# Calculated elastic constant C44, bulk modulus and longitudinal speed of sound of crystals of four elements

We begin with a table of 17 crystals of four elements and their elastic constant C44, bulk modulus and longitudinal speed of sound. The values come from calculations with SevenNet-0, carried out in SevenNet.

| crystal | structure | C44 (GPa) | bulk modulus (GPa) | longitudinal speed of sound (km/s) |
|---|---|---|---|---|
| Th2BiPTe2 | P-4m2 | 19.1 | 70.88 | 3.284 |
| Li3LaBiP | P3m1 | 20.7 | 47.60 | 3.821 |
| SrTi2PbO6 | I4mm | 59.6 | 65.97 | 4.403 |
| Hf3Co3Si2Ge | P-62m | 71.7 | 166.62 | 4.758 |
| AlGaBAs3 | P3m1 | 29.6 | 71.86 | 5.005 |
| Sr2LiRuO6 | I4/m | 30.2 | 95.93 | 5.193 |
| Al4SbAs2P | P3m1 | 20.5 | 65.52 | 5.350 |
| Ba2TiPbO6 | Fm-3m | 71.2 | 112.52 | 5.379 |
| Zn4SiSnO8 | I-4 | 41.3 | 111.19 | 5.571 |
| La2Ti3PdO10 | I-4m2 | 34.5 | 109.08 | 5.577 |
| AlInCdO4 | R3m | 24.6 | 146.13 | 5.701 |
| Ti2CoNi2Si4 | P3m1 | 1.9 | 151.03 | 5.772 |
| HfZn2SnO6 | R3 | 67.0 | 172.69 | 5.986 |
| BaNaTa2O6 | P4/mmm | 68.8 | 178.27 | 6.209 |
| YScInN3 | P3m1 | 64.8 | 151.25 | 6.290 |
| YAlIn2O6 | R3 | 64.3 | 160.23 | 6.469 |
| Al2GaInO6 | R32 | 65.8 | 196.88 | 7.378 |

Of all the crystals listed, Al2GaInO6 has the highest longitudinal speed of sound, at 7.378 km/s. The lowest longitudinal speed of sound belongs to Th2BiPTe2, at 3.284 km/s. Crystals with a higher longitudinal speed of sound tend to have a higher bulk modulus as well. An exception is La2Ti3PdO10. Its longitudinal speed of sound (5.577 km/s) is higher than that of Hf3Co3Si2Ge (4.758 km/s), while its bulk modulus (109.08 GPa) is lower than that of Hf3Co3Si2Ge (166.62 GPa). The 3 crystals that contain phosphorus have a mean longitudinal speed of sound of 4.152 km/s, while the others average 5.692 km/s.